## Computed electron affinity, band gap and ionisation energy for films with (001) faces that contain oxygen

Here are electron affinity, band gap and ionisation energy of 8 films with (001) faces that contain oxygen. Every number comes from a vdW-DF-C09 calculation in SIESTA. The input structures are PBE-relaxed.

| crystal | crystal structure | film | electron affinity (eV) | band gap (eV) | ionisation energy (eV) |
|---|---|---|---|---|---|
| NaLuO2(001) | I4_1/amd | 5.0 Å | 1.34 | 3.115 | 4.454 |
| Mg3Si3Se2O7(001) | – | 7 Å, Se at the surface | 4.02 | 0.958 | 4.983 |
| HfO2(001) | rutile | 19.4 Å | 1.89 | 3.623 | 5.512 |
| Mg3Si3S2O7(001) | – | 7 Å, S at the surface | 4.36 | 1.610 | 5.971 |
| ZrTiO4(001) | P2/c | 7.7 Å | 3.61 | 2.407 | 6.017 |
| MgSiO3(001) | – | 7 Å, O at the surface | 3.54 | 3.205 | 6.745 |
| TaNO(001) | P2_1/c | 10.3 Å | 5.05 | 1.782 | 6.836 |
| SiGeO4(001) | P2/c | 9.3 Å | 4.43 | 2.967 | 7.398 |

Electron affinity tends to follow ionisation energy: the entries with a higher ionisation energy mostly show a larger electron affinity. MgSiO3(001) and Mg3Si3Se2O7(001) do not fit the tendency. The ionisation energy of MgSiO3(001) is higher (6.745 eV against 4.983 eV), while its electron affinity is smaller (3.54 eV against 4.02 eV). Of all entries, TaNO(001) has the largest electron affinity, at 5.05 eV. NaLuO2(001) has the smallest, at 1.34 eV.